# Density of states near the Fermi level and defect formation energy of point defects in crystals that contain zirconium

Here are density of states near the Fermi level and defect formation energy of 11 point defects in crystals that contain zirconium. Every number comes from a PBEsol calculation in CP2K 2026.2.

<table>
<tr><th>crystal</th><th>crystal structure</th><th>defect</th><th>DOS within 0.4 eV of the Fermi level (states/eV per atom)</th><th>defect formation energy (eV)</th></tr>
<tr><td>ZrHfC2</td><td>R-3m</td><td>Hf vacancy, cell of 31 atoms</td><td>0.3</td><td>10.3</td></tr>
<tr><td>ZrHfCN</td><td>R3m</td><td>N vacancy, cell of 27 atoms</td><td>0.2</td><td>3.4</td></tr>
<tr><td>ZrRuAs</td><td>P-62m</td><td>Ru vacancy, cell of 26 atoms</td><td>0.5</td><td>0.9</td></tr>
<tr><td>ZrTi3Si8</td><td>C222</td><td>Ti vacancy (10-fold site), cell of 35 atoms</td><td>0.4</td><td>4.1</td></tr>
<tr><td>Zr2HfTiN4</td><td>I4/mmm</td><td>Ti-on-Hf antisite, cell of 32 atoms</td><td>0.4</td><td>0.6</td></tr>
<tr><td>ZrMoN2</td><td>P-6m2</td><td>N vacancy, −0.5% biaxial strain in the (0001) plane, cell of 35 atoms</td><td>0.4</td><td>1.2</td></tr>
<tr><td>Zr5CN4</td><td>R-3m</td><td>Zr vacancy (site 1 of 3), cell of 29 atoms</td><td>0.2</td><td>4.1</td></tr>
<tr><td>ZrTaC2</td><td>R-3m</td><td>Ta vacancy, cell of 27 atoms</td><td>0.3</td><td>7.1</td></tr>
<tr><td>ZrSi</td><td>Cmcm</td><td>Zr vacancy, cell of 23 atoms</td><td>0.4</td><td>2.1</td></tr>
<tr><td>ZrNbN2</td><td>P-6m2</td><td>Zr vacancy, cell of 35 atoms</td><td>0.3</td><td>2.2</td></tr>
<tr><td>ZrNb2</td><td>cubic Laves</td><td>Zr-on-Nb antisite, cell of 24 atoms</td><td>1.5</td><td>0.6</td></tr>
</table>

Sorting by defect formation energy roughly reverses the order by density of states near the Fermi level, with a higher defect formation energy usually meaning a lower density of states near the Fermi level. The Hf vacancy in ZrHfC2 and the N vacancy in ZrHfCN do not fit the tendency. The defect formation energy of the Hf vacancy in ZrHfC2 is higher (10.3 eV against 3.4 eV), while its density of states near the Fermi level is higher (0.3 states/eV per atom against 0.2 states/eV per atom). Splitting the table, the 4 crystals that contain carbon average 6.2 eV in defect formation energy, against 1.7 eV for all others. The defects are neutral, and their energies are for atoms exchanged with the pure elements.